For 8 sheets that contain silicon, the table gives the band gap and layer spacing obtained from rVV10 calculations in the unnamed plane-wave code.

| crystal | form | band gap (eV) | layer spacing (Å) |
|---|---|---|---|
| SiS2 | turned 180°, S over S | 1.3 | 6.38 |
| ScSiSe3 | 2 layers | 1.2 | 6.67 |
| CrSiTe3 | 3 layers | 0.5 | 6.93 |
| SiSbTe3 | 4 layers | 0.5 | 7.09 |
| SiBiTe3 | 2 layers | 0.9 | 7.21 |
| SiPbTeC | 2 layers | 0.3 | 8.33 |
| Si2Te | 3 layers | 0.0 | 10.15 |
| MgSiTe3 | 2 layers | 0.0 | 10.36 |

In general, a larger layer spacing goes with a smaller band gap in this table. The tendency does not hold for SiBiTe3 and CrSiTe3. Of the two, SiBiTe3 has the larger layer spacing (7.21 Å against 6.93 Å), while its band gap is larger: 0.9 eV against 0.5 eV. At 10.36 Å, the layer spacing of MgSiTe3 is the largest in the set. That of SiS2, 6.38 Å, is the smallest.